Maximum atomic spin moment and change in volume per atom for a set of point defects in crystals that contain cobalt

This table summarizes calculated values of maximum atomic spin moment and change in volume per atom for 13 point defects in crystals that contain cobalt. Each value comes from PBEsol, as implemented in VASP 6.6.1.

| crystal | crystal structure | defect | max. spin moment of an atom (μB) | change in volume (%) |
|---|---|---|---|---|
| AlCoCu2 | P4mm | Au-doped, cell of 32 atoms | 0.273 | 1.82 |
| FeCoNiPt | Pmmm | 25% Zn | 2.850 | 1.36 |
| Co3RuSi4 | R3 | 12.5% Al | 0.336 | 1.06 |
| Co4SiGe | Pmc2_1 | 12.5% Fe | 1.312 | 0.59 |
| FeCo2B | Pnma | 25% Mn | 2.624 | 0.57 |
| FeCoB2 | Amm2 | Mn-doped, cell of 24 atoms | 1.385 | 0.46 |
| Fe6CoPt | P4/mmm | Al-doped, cell of 32 atoms | 2.667 | 0.45 |
| CoNi | P4/mmm | 6.25% Fe | 2.496 | 0.37 |
| LaCoCuSi2 | I-4m2 | Ni-doped, cell of 25 atoms | 0.589 | 0.10 |
| YCo5 | P6/mmm | 6.67% Ni | 1.485 | 0.04 |
| Fe4CoNiPt2 | Amm2 | 12.5% Ga | 2.626 | −0.90 |
| CoWP | Pnma | 25% V | 0.104 | −1.64 |
| InCo3BiS2 | R-3m | Ge-doped, cell of 28 atoms | 0.219 | −2.41 |

Of all entries, Au-doped AlCoCu2 shows the largest change in volume per atom and Ge-doped InCo3BiS2 the smallest. For these crystals, the change in volume per atom and the maximum atomic spin moment appear to vary independently of one another.